Collected here are the shear modulus and mean nearest-neighbour distance of 15 crystals of two elements, as obtained from SevenNet-0 calculations in SevenNet.

| crystal | structure | shear modulus (GPa) | mean nearest-neighbour distance (Å) |
|---|---|---|---|
| SiC | P6_3mc | 122.47 | 1.8944 |
| CoSi | P2_13 | 96.53 | 2.3142 |
| ZrO2 | fluorite | 93.14 | 2.2296 |
| SnO2 | fluorite | 58.56 | 2.2282 |
| Co9Cu5 | Amm2 | 48.72 | 2.4330 |
| TaW3 | P2/m | 45.52 | 2.7519 |
| FeNi2 | I4/mmm | 44.58 | 2.4428 |
| SiO2 | P4_12_12 | 41.00 | 1.6244 |
| SiO2 | P6_222 | 33.34 | 1.6226 |
| MgS | wurtzite | 21.06 | 2.4647 |
| Mg2Ge | antifluorite | 20.11 | 2.7789 |
| Zr3Ga | Cu3Au type | 14.42 | 3.0844 |
| MgAu | CsCl type | 11.86 | 2.8641 |
| Na2Zn | I4/mcm | 7.86 | 2.9944 |
| In2Cd | antifluorite | 5.29 | 3.0258 |

In most cases, a crystal with a larger mean nearest-neighbour distance has a lower shear modulus. An exception to the tendency is found in CoSi and SiO2 (P6_222), where the mean nearest-neighbour distance is larger for CoSi (2.3142 Å versus 1.6226 Å) while the shear modulus of CoSi is higher (96.53 GPa versus 33.34 GPa). Further, the shear modulus of ZrO2 (93.14 GPa) is higher than that of SiO2 (P4_12_12) (41.00 GPa), even though ZrO2 has the larger mean nearest-neighbour distance of the two, with 2.2296 Å against 1.6244 Å.